Below are the surface energy, band gap and mean nearest-neighbour distance of 10 films that contain aluminium. None of these numbers are measured. They come from PBE calculations done in GPAW.

```
crystal	crystal structure	film	surface energy (J/m²)	band gap (eV)	mean nearest-neighbour distance (Å)
Al2NiPt(100)	Pmn2_1	8.3 Å	1.6	0.00	2.50
Al3NiRu(110)	I4mm	4.4 Å	1.6	0.00	2.48
InAlN2(11-20)	P3m1	10.0 Å	1.3	0.97	1.94
AlGa4As5(100)	I-4	9.1 Å	0.9	0.92	2.52
AlGaAu(110)	half-Heusler	4.3 Å	0.8	0.00	2.65
Al3Ag(010)	C2/m	7.4 Å	0.8	0.00	2.77
ZnAl(11-20)	R-3m	5.7 Å	0.8	0.00	2.66
AlBAs2(110)	C2/m	3.5 Å	0.7	0.28	2.02
Al3BP4(010)	Cm	3.7 Å	0.5	1.77	2.11
AlGa3SbAs3(11-20)	P3m1	4.1 Å	0.4	1.72	2.46
```

The mean nearest-neighbour distance and the band gap broadly run in opposite directions here. A larger mean nearest-neighbour distance usually means a smaller band gap, though not in every case. An example that does not fit is AlGa4As5(100) against Al3NiRu(110): 2.52 Å against 2.48 Å in mean nearest-neighbour distance, but 0.92 eV against 0.00 eV in band gap, so the band gap of AlGa4As5(100) is larger. InAlN2(11-20) and Al3BP4(010) break the pattern as well. Although Al3BP4(010) has the larger mean nearest-neighbour distance (2.11 Å, compared with 1.94 Å for InAlN2(11-20)), its band gap of 1.77 eV is larger than the 0.97 eV of InAlN2(11-20). Al3NiRu(110) and AlGa3SbAs3(11-20) have nearly the same mean nearest-neighbour distance (2.48 Å and 2.46 Å), but their band gaps differ clearly, at 0.00 eV and 1.72 eV.